Point defects in crystals that contain nitrogen compared by distance to the site's neighbours and change in volume per atom

The table lists distance to the site's neighbours and change in volume per atom for 15 point defects in crystals that contain nitrogen, calculated with MACE-MPA-0 in MACE.

```
crystal    crystal structure                                               defect  mean distance to neighbours (Å)  change in volume (%)
HfTiN                   Cmmm                                             12.5% Pb                           2.5652                   1.7
Zr2HfCN2                P3m1                                              11.1% P                           2.4567                   1.3
Sc5InN6                 Cmmm                            S-doped, cell of 24 atoms                           2.4420                   4.0
MgCN2               P6_3/mmc                           Au-doped, cell of 72 atoms                           2.3993                   0.7
Y3Sc5N8                 Cmm2                                              12.5% C                           2.3841                   1.7
Zr2Hf2CN3                R3m                                              16.7% O                           2.3625                   0.3
YAl4N5                  C2/m                           Cd-doped, cell of 60 atoms                           2.3378                   1.4
YSc7N8                  P2/m                            C-doped, cell of 32 atoms                           2.2992                   1.1
Sc4InN5                 R-3m                            C-doped, cell of 30 atoms                           2.2944                   0.8
ZrHfN2                  Pmma                                              12.5% W                           2.2680                  -1.0
ZrHf2N4                  R3m                                              6.25% O                           2.2332                   0.4
NbN                     Amm2  6.25% Ta, −1.2% biaxial strain in the (10-10) plane                           2.2030                   0.0
Ti6CN5                  C2/m                            O-doped, cell of 24 atoms                           2.1984                   0.6
Si5GeN8                   Pm                           Al-doped, cell of 28 atoms                           1.8325                   1.4
AlGaB4N6                P3m1                                               25% Si                           1.7893                   9.3
```

No crystal in the table exceeds AlGaB4N6 with 25% Si in change in volume per atom (9.3 %), and none falls below ZrHfN2 with 12.5% W (-1.0 %). The table shows no clear relation between distance to the site's neighbours and change in volume per atom.